The table below lists the mean nearest-neighbour distance, surface energy and work function of 10 films with (11-20) faces, calculated with PBEsol in the unnamed plane-wave code.

```
crystal,crystal structure,film,mean nearest-neighbour distance (Å),surface energy (J/m²),work function (eV)
AuPt(11-20),WC type,4.2 Å,2.646,1.810,5.3
AlCo2(11-20),P-3m1,7.9 Å,2.374,2.386,4.9
InAlN2(11-20),R-3m,4.6 Å,2.078,2.217,4.5
HfB2(11-20),P6/mmm,10.9 Å,2.008,4.021,4.5
MnSb(11-20),NiAs type,8.0 Å,2.651,1.153,4.4
NbSiC2(11-20),R3m,4.8 Å,1.885,1.985,4.3
TaNbC2(11-20),R-3m,6.3 Å,2.120,3.537,4.2
ThHg2(11-20),P6_3/mmc,4.8 Å,3.174,1.050,4.1
ThCd2(11-20),P6/mmm,10.0 Å,3.029,1.125,4.0
Ta2AlC(11-20),P6_3/mmc,6.1 Å,2.247,3.090,3.8
```

Within this set, knowing the mean nearest-neighbour distance of a crystal says little about its work function. Averaged over the 3 crystals that contain carbon, the work function is 4.1 eV. The remaining crystals average 4.5 eV. The work function ranges from 3.8 eV for Ta2AlC(11-20) to 5.3 eV for AuPt(11-20).